This memo covers 8 films with (110) faces. Their surface energy, minimum direct gap and electron affinity come from r2SCAN calculations run in GPAW and are given in the table that follows.

| crystal | crystal structure | film | surface energy (J/m²) | minimum direct gap (eV) | electron affinity (eV) |
|---|---|---|---|---|---|
| Ba2CaMoO6(110) | Fm-3m | 11.8 Å | 1.010 | 2.5 | 2.75 |
| SrSe(110) | rock salt | 8.8 Å | 0.796 | 2.4 | 1.93 |
| ZnSe(110) | zinc blende | 8.0 Å | 0.416 | 2.4 | 3.55 |
| Zn3SO2(110) | Cmc2_1 | 10.2 Å | 0.717 | 2.2 | 4.41 |
| AlSb(110) | zinc blende | 10.9 Å | 0.658 | 1.5 | 4.26 |
| HgCdTe2(110) | Pmc2_1 | 11.9 Å | 0.179 | 1.1 | 4.19 |
| MgTe(110) | rock salt | 16.7 Å | 0.540 | 1.0 | 3.99 |
| HgS(110) | zinc blende | 16.6 Å | 0.247 | 0.6 | 5.20 |

The surface energy spans a range from 0.179 J/m² for HgCdTe2(110) up to 1.010 J/m² for Ba2CaMoO6(110). The table shows a positive tendency between minimum direct gap and surface energy. A larger minimum direct gap mostly comes with a higher surface energy. ZnSe(110) and AlSb(110) go against this tendency. The minimum direct gap of ZnSe(110) (2.4 eV) is larger than that of AlSb(110) (1.5 eV), yet its surface energy (0.416 J/m²) is lower than the surface energy of AlSb(110) (0.658 J/m²).